# Calculated volume per atom, density and formation energy for crystals that contain carbon

This table collects calculated volume per atom, density and formation energy for 10 crystals that contain carbon, obtained with PBE in VASP 6.6.1.

| crystal | volume per atom (Å³) | density (g/cm³) | formation energy (eV/atom) |
|---|---|---|---|
| Si5C (P3m1) | 16.980 | 2.48 | 0.27 |
| Ti2Ta3NbC6 (C2) | 10.909 | 10.19 | -0.77 |
| TaNb5C5 (Cm) | 12.226 | 8.71 | -0.69 |
| TiSi4C5 (R3m) | 11.018 | 3.32 | -0.20 |
| TiNbCN (Pmm2) | 10.951 | 6.32 | -0.64 |
| Li3GeC2 (Imm2) | 15.403 | 2.11 | 0.28 |
| V6Cu2CO (P4/mmm) | 12.071 | 6.34 | -0.40 |
| Al6P2C3 (R-3m) | 14.593 | 2.69 | -0.16 |
| HfSi5Ge2C4 (Pmm2) | 14.443 | 4.91 | 0.14 |
| TaNb2Si9C12 (P31m) | 11.494 | 4.60 | -0.04 |

The volume per atom ranges from 10.909 Å³ for Ti2Ta3NbC6 to 16.980 Å³ for Si5C. The volume per atom and the formation energy tend to rise together: a larger volume per atom usually goes with a higher formation energy. TaNb5C5 and TiSi4C5 break the pattern. The volume per atom is 12.226 Å³ for TaNb5C5 and 11.018 Å³ for TiSi4C5, yet the formation energy of TaNb5C5, -0.69 eV/atom, is lower than the -0.20 eV/atom of TiSi4C5.